# Bulk modulus and band gap of crystals of two elements

Tabulated are calculated bulk modulus and band gap (PBE+D3(BJ), the unnamed code) for 8 crystals of two elements.

| crystal | bulk modulus (GPa) | band gap (eV) |
|---|---|---|
| NiSi2 (fluorite) | 159 | 0.0 |
| Al2Cu (I4/mcm) | 111 | 0.0 |
| ZnF2 (rutile) | 101 | 3.5 |
| ZnTe (zinc blende) | 49 | 1.3 |
| K2O (antifluorite) | 31 | 1.9 |
| Li2Te (antifluorite) | 30 | 2.4 |
| LiI (rock salt) | 24 | 4.4 |
| Rb2S (antifluorite) | 18 | 2.1 |

Bulk modulus and band gap tend to move in opposite directions across the table. The trend does not hold for ZnF2 and K2O: with a higher bulk modulus (101 GPa against 31 GPa), ZnF2 has a larger band gap (3.5 eV against 1.9 eV).